The table lists shear modulus, mean nearest-neighbour distance, Poisson's ratio and Debye temperature for 7 crystals that contain gallium, calculated with r2SCAN in the unnamed plane-wave code.

```
crystal     structure  shear modulus (GPa)  mean nearest-neighbour distance (Å)  Poisson's ratio  elastic Debye temperature (K)
MgGa2O4           R3m                89.37                                 1.93            0.294                            630
Al5GaAs3N3       P3m1                53.27                                 2.06            0.289                            476
GaIn2P3          P3m1                39.14                                 2.46            0.272                            338
AlGa3Bi3As       Pmm2                28.33                                 2.66            0.257                            222
Ga4PN3          P-43m                89.02                                 2.03            0.257                            563
Ga3InAs2P2         Pm                44.91                                 2.40            0.248                            354
AlGaSbP        P222_1                41.74                                 2.47            0.245                            357
```

AlGa3Bi3As has the largest mean nearest-neighbour distance (2.66 Å), MgGa2O4 the smallest (1.93 Å). As a rule, though not without exceptions, a crystal with a higher shear modulus has a smaller mean nearest-neighbour distance. The comparison between AlGaSbP and GaIn2P3 breaks the pattern. The shear modulus is 41.74 GPa for AlGaSbP and 39.14 GPa for GaIn2P3, but the mean nearest-neighbour distance of AlGaSbP, 2.47 Å, is larger than the 2.46 Å found for GaIn2P3.